The numbers in this table are calculated, not measured: volume per atom and Poisson's ratio for 16 crystals that contain antimony, from PBE+D3(BJ) runs in CP2K 2026.2. Whether all of these crystals can be made is not something these calculations tell us, and some of them exist only on paper.

```
crystal          structure  volume per atom (Å³)  Poisson's ratio
BiSbBr6                 C2                 34.98            0.283
SbBr3                 C2/m                 34.19            0.281
InAlSb2              P-4m2                 32.18            0.280
AlGaIn2Sb4           I-42m                 32.14            0.274
InAlSb2                R3m                 32.14            0.280
InAlSb2              I-42d                 32.04            0.278
AlSb           zinc blende                 29.21            0.263
AlInSbP               P3m1                 27.44            0.288
Al2GaSb2As            P3m1                 27.24            0.273
Sb2TeSeS               R3m                 27.02            0.236
AlGaSbAs                Pm                 25.99            0.255
Al3Ga3Sb3AsP2         P31m                 24.88            0.259
Al3SbAs2             I-4m2                 24.77            0.268
Al4SbAs2P               Pm                 23.61            0.260
Al4SbP3              P-43m                 22.19            0.270
TlSbO2                P4mm                 19.06            0.254
```

There is a general tendency for a larger volume per atom to come with a higher Poisson's ratio. Not every pair follows it. For Sb2TeSeS the volume per atom is 27.02 Å³ and for Al4SbP3 it is 22.19 Å³, but the Poisson's ratio of Sb2TeSeS (0.236) is lower than that of Al4SbP3 (0.270).